The table below gives the distance to the site's neighbours and change in volume per atom of 9 point defects in crystals that contain selenium, as calculated with r2SCAN+D3(BJ) in GPAW 26.7.0.

| crystal | crystal structure | defect | mean distance to neighbours (Å) | change in volume (%) |
|---|---|---|---|---|
| TaWSe2S2 | P-6m2 | P-doped, cell of 24 atoms | 2.3886 | -0.5 |
| Ta2Se | P4/nmm | 25% Sb | 3.0660 | 4.0 |
| ZrSnSe4 | P-3m1 | In-doped, cell of 24 atoms | 2.7360 | -0.3 |
| PtSe2 | CdI2 type | 16.7% P | 2.3799 | -5.8 |
| Sn2Se3S | P2/m | 25% Sb | 2.6953 | 1.5 |
| TaMoSeS3 | P3m1 | 16.7% As | 2.5200 | 0.9 |
| GaSe | P6_3/mmc | Cd-doped, cell of 32 atoms | 2.5779 | 0.1 |
| Ga2SeS | P-6m2 | Cl-doped, cell of 32 atoms | 2.6336 | 0.4 |
| Mo2Se3S | P3m1 | 8.33% As | 2.5059 | -0.9 |

- The values of change in volume per atom lie between -5.8 %, found for PtSe2 with 16.7% P, and 4.0 %, found for Ta2Se with 25% Sb.
- In general, a larger change in volume per atom is accompanied by a larger distance to the site's neighbours, though the relation is not strict.
- Compare TaMoSeS3 with 16.7% As and In-doped ZrSnSe4: the change in volume per atom is larger for TaMoSeS3 with 16.7% As (0.9 % against -0.3 %), whereas the distance to the site's neighbours of TaMoSeS3 with 16.7% As is smaller (2.5200 Å against 2.7360 Å). This does not follow the tendency.
- Of the crystals listed, 3 contain tantalum. Their mean change in volume per atom is 1.5 %, compared with -0.8 % for the others.